### A table of elastic constant C33, Young's modulus and longitudinal speed of sound for crystals of three elements

We calculated the elastic constant C33, Young's modulus and longitudinal speed of sound of 15 crystals of three elements with PET-OMAD-S, using UPET. The results are shown in the table below. The mean atomic mass is not a result of the calculations. It follows directly from the chemical formula.

| crystal | mean atomic mass (u) | C33 (GPa) | Young's modulus (GPa) | longitudinal speed of sound (km/s) |
|---|---|---|---|---|
| CdSnSb2 (I-42d) | 118.7 | 61.7 | 54.9 | 3.6 |
| RbLuS2 (R-3m) | 81.1 | 91.6 | 58.0 | 3.7 |
| LiCoO2 (R-3m) | 24.5 | 238.1 | 225.0 | 7.3 |
| YRu2P2 (I4/mmm) | 70.6 | 256.0 | 254.4 | 6.3 |
| YCo3B2 (P6/mmm) | 47.9 | 276.6 | 279.7 | 6.8 |
| NbVN2 (P-6m2) | 43.0 | 734.9 | 512.7 | 8.9 |
| ScInN2 (I4_1/amd) | 46.9 | 312.1 | 271.2 | 7.0 |
| ScAl2N3 (P3m1) | 23.5 | 362.2 | 195.1 | 9.0 |
| TaVN (P3m1) | 82.0 | 394.8 | 251.8 | 5.7 |
| Au2SnBi (P-6m2) | 180.4 | 136.1 | 55.1 | 3.0 |
| SrFe2P2 (I4/mmm) | 52.3 | 86.7 | 142.3 | 5.5 |
| LaSiGe (P6_3/mmc) | 79.9 | 115.9 | 79.7 | 4.3 |
| Pd2BiAs (P-6m2) | 124.2 | 133.5 | 33.8 | 3.6 |
| AlCuAg (P3m1) | 66.1 | 208.3 | 133.4 | 4.9 |
| InBN2 (I-42d) | 38.4 | 237.9 | 305.9 | 7.6 |

The crystal with the highest elastic constant C33 is NbVN2 (734.9 GPa), and the one with the lowest elastic constant C33 is CdSnSb2 (61.7 GPa). In this table, a higher elastic constant C33 mostly comes with a higher Young's modulus. We should read this as a tendency, since not every pair of crystals follows it. We can see an exception when we compare ScAl2N3 with InBN2. ScAl2N3 has the higher elastic constant C33 (362.2 GPa against 237.9 GPa), and yet its Young's modulus of 195.1 GPa is lower than the 305.9 GPa of InBN2. Taking the mean elastic constant C33 over the 5 crystals that contain nitrogen gives 408.4 GPa. For the remaining crystals, the mean is 160.4 GPa.